We calculated volume per atom and band gap for 6 crystals of space group R3m that contain sulfur. The method was MS2 and the program was VASP. The results are collected in the table below.

\begin{tabular}{lrr}
\hline
crystal & volume per atom (Å³) & band gap (eV) \\
\hline
ZnBeS2 & 16.788 & 3.190 \\
ZnS & 19.519 & 2.587 \\
KTaS3 & 23.327 & 0.785 \\
K4Ta3NbS12 & 23.449 & 0.723 \\
K4TaNb3S12 & 23.723 & 0.637 \\
KNbS3 & 23.861 & 0.617 \\
\hline
\end{tabular}

For the band gap, the two ends of the range are ZnBeS2 and KNbS3. ZnBeS2 sits at the top with 3.190 eV, and KNbS3 sits at the bottom with 0.617 eV. If we sort the crystals by volume per atom, they stand in exactly the reverse order of a sort by band gap. There is no exception. For the band gap, a mean of 0.659 eV holds for the 3 crystals that contain niobium, and a mean of 2.187 eV for the others.